Computed values of density and mean nearest-neighbour distance: crystals of four elements

Calculations with PBEsol in the unnamed plane-wave code gave the density and mean nearest-neighbour distance shown here for 17 crystals of four elements. Mean atomic mass: obtained from the formula, not computed.

| crystal | density (g/cm³) | mean nearest-neighbour distance (Å) | mean atomic mass (u) |
|---|---|---|---|
| RbCuH2O2 (C2) | 3.2 | 1.41 | 30.5 |
| ScInCu2O4 (C2/m) | 5.5 | 1.90 | 43.9 |
| SrHfTi2O6 (Imm2) | 6.6 | 2.02 | 45.8 |
| NbCrWN3 (R32) | 10.6 | 2.12 | 61.8 |
| BeAg2GeS4 (I-4) | 4.6 | 2.22 | 53.2 |
| ZrHf2NbN4 (Cmmm) | 11.0 | 2.24 | 74.6 |
| HfAlWC (R3m) | 11.4 | 2.31 | 100.3 |
| BeCd3Se2S2 (Cmm2) | 5.1 | 2.32 | 71.0 |
| Y3Sc2InN6 (P3m1) | 5.9 | 2.33 | 46.3 |
| ZnCu2SiSe4 (I-4) | 5.4 | 2.35 | 67.1 |
| GaIn4AsP4 (R3m) | 4.9 | 2.50 | 72.8 |
| Co2CuAgSn4 (P2/m) | 8.7 | 2.56 | 95.5 |
| CoPtRhRu (P4mm) | 14.5 | 2.58 | 114.5 |
| BaSrRh4Ge4 (C2/m) | 7.9 | 2.61 | 92.7 |
| NbMnTlCo (F-43m) | 11.5 | 2.68 | 102.8 |
| Li2Cd2Pd7Pt5 (I-42m) | 13.8 | 2.70 | 122.4 |
| Sn3PbSeS3 (Immm) | 6.2 | 2.90 | 92.3 |

Of all entries, CoPtRhRu has the highest density, 14.5 g/cm³, and RbCuH2O2 the lowest density, 3.2 g/cm³. The table shows a tendency for the mean atomic mass to be higher in crystals whose density is higher. The tendency does not hold in every case. Compare SrHfTi2O6 and GaIn4AsP4: the former has the higher density (6.6 g/cm³ against 4.9 g/cm³), but its mean atomic mass is lower (45.8 u against 72.8 u). That GaIn4AsP4 is less dense than SrHfTi2O6 despite heavier atoms is due to the volume per atom, which is 24.86 Å³ in GaIn4AsP4 and 11.57 Å³ in SrHfTi2O6. Averaged over the 3 crystals that contain cobalt, the density is 11.6 g/cm³. Over the others it is 7.3 g/cm³.